PBE+D3(BJ) calculations in VASP give the mean nearest-neighbour distance, density and band gap of the 11 crystals of space group C2/m that contain chlorine listed here.

| crystal | mean nearest-neighbour distance (Å) | density (g/cm³) | band gap (eV) |
|---|---|---|---|
| Sc5Cl8 | 2.515 | 2.8 | 0.0 |
| Bi4AsTe4Cl | 3.037 | 7.7 | 0.0 |
| CuAsCl4 | 2.485 | 3.4 | 0.3 |
| CuSbCl4 | 2.583 | 3.7 | 0.6 |
| CuBiCl4 | 2.622 | 4.5 | 0.7 |
| AgSbCl4 | 2.672 | 3.8 | 1.6 |
| NaBiCl4 | 2.730 | 3.7 | 2.7 |
| Hg3Bi2S2Cl8 | 2.604 | 5.7 | 2.9 |
| GaCl3 | 2.384 | 3.1 | 3.5 |
| ZnCd2Cl6 | 2.551 | 3.9 | 3.6 |
| Ca2ZnCl6 | 2.548 | 2.6 | 4.4 |

The mean nearest-neighbour distance is largest for Bi4AsTe4Cl and smallest for GaCl3, at 3.037 Å and 2.384 Å. As a rule, where the mean nearest-neighbour distance is larger, the density is higher too. NaBiCl4 and Hg3Bi2S2Cl8 run against this: NaBiCl4 has the larger mean nearest-neighbour distance (2.730 Å against 2.604 Å), yet its density is lower (3.7 g/cm³ against 5.7 g/cm³). Ca2ZnCl6 is a further exception: its mean nearest-neighbour distance is larger than that of CuAsCl4 (2.548 Å against 2.485 Å), yet its density is lower (2.6 g/cm³ against 3.4 g/cm³). The series CuAsCl4 2.485 Å, CuSbCl4 2.583 Å, CuBiCl4 2.622 Å replaces one element by the next in its group, and each step raises the mean nearest-neighbour distance.

PBE+D3(BJ) usually gives band gaps below the measured values.